Crystals that contain ruthenium and their density, net spin moment per atom and formation energy

Each row of the table is one of 11 crystals that contain ruthenium. The columns give the density, net spin moment per atom and formation energy from PBE calculations. VASP 6.6.1 was used for all of them.

```
crystal        structure  density (g/cm³)  net moment per atom (μB)  formation energy (eV/atom)
MnRu3             P4/mmm            11.06                      0.00                       0.051
Cr6PdRuN2         P4/mmm             8.02                      0.43                      -0.203
FeRuSb4             P2/m             8.42                      0.13                      -0.128
Sc2RuBiO6             R3             6.42                      0.10                      -2.151
CrRuN2              P3m1             6.85                      0.54                      -0.057
SrRu2PbO6         P4/mmm             7.81                      0.37                      -1.359
Ca2RuO4           I4/mmm             4.56                      0.04                      -2.104
Co2RhRu               Cm            10.75                      0.77                       0.095
Ba3ZrRu2O9         P-3m1             6.80                      0.27                      -2.288
Al4Co2NiCuRu4       C2/m             8.15                      0.19                      -0.308
Li3Ni3RuO8          R-3m             4.92                      0.22                      -1.187
```

The density and the formation energy tend to go together. A higher density mostly comes with a higher formation energy. Compare Al4Co2NiCuRu4 with CrRuN2. The density of Al4Co2NiCuRu4 is higher, 8.15 g/cm³ against 6.85 g/cm³. But the formation energy of Al4Co2NiCuRu4 is lower, -0.308 eV/atom against -0.057 eV/atom.